Point defects in crystals that contain tin: maximum shift of a host atom and gap between filled and empty levels

Here we turn to 12 point defects in crystals that contain tin. Their maximum shift of a host atom and gap between filled and empty levels, as calculated with PBEsol in the unnamed plane-wave code, are listed in the table that follows.

```
crystal     crystal structure                                                                            defect  max. shift of a host atom (Å)  gap between filled and empty levels (eV)
Sn3PbSe4                Pm-3m                                Pb-on-Se antisite (next to 6 Sn), cell of 32 atoms                           0.07                                      0.00
SiGeSn2O8                Cmm2                                               Si-on-Ge antisite, cell of 48 atoms                           0.09                                      1.47
SiGe3Sn2N8                R3m                                               Sn-on-Ge antisite, cell of 28 atoms                           0.11                                      1.38
SnC                    P6_3mc                                         C vacancy (site 4 of 4), cell of 47 atoms                           0.11                                      0.00
SiSn                     Imm2                                 Si-on-Sn antisite (site 2 of 3), cell of 30 atoms                           0.20                                      0.00
SiGe4SnN8                 R3m                                        Ge vacancy (4-fold site), cell of 27 atoms                           0.22                                      0.00
SnSiO4                   Cmmm  O vacancy (3-fold site), −1% biaxial strain in the (001) plane, cell of 23 atoms                           0.25                                      2.34
SiGeSnN4                   Pm                                 Ge-on-Sn antisite (site 1 of 2), cell of 28 atoms                           0.26                                      1.69
TiSnS4                   Imma                                               Sn-on-Ti antisite, cell of 36 atoms                           0.30                                      0.14
ZnSnP2                  I-42d                                                Zn-on-P antisite, cell of 32 atoms                           0.34                                      0.00
Ba2TiSnO6                Amm2                               O vacancy (next to 1 Sn and 1 Ti), cell of 29 atoms                           0.38                                      1.21
Mg2SnS3                  Immm                                         S vacancy (site 1 of 2), cell of 29 atoms                           0.38                                      0.49
```

For the 3 crystals that contain oxygen, the mean gap between filled and empty levels is 1.67 eV, and for all the others it is 0.41 eV. For these crystals, knowing the gap between filled and empty levels tells us little about the maximum shift of a host atom, since the two are not clearly related here.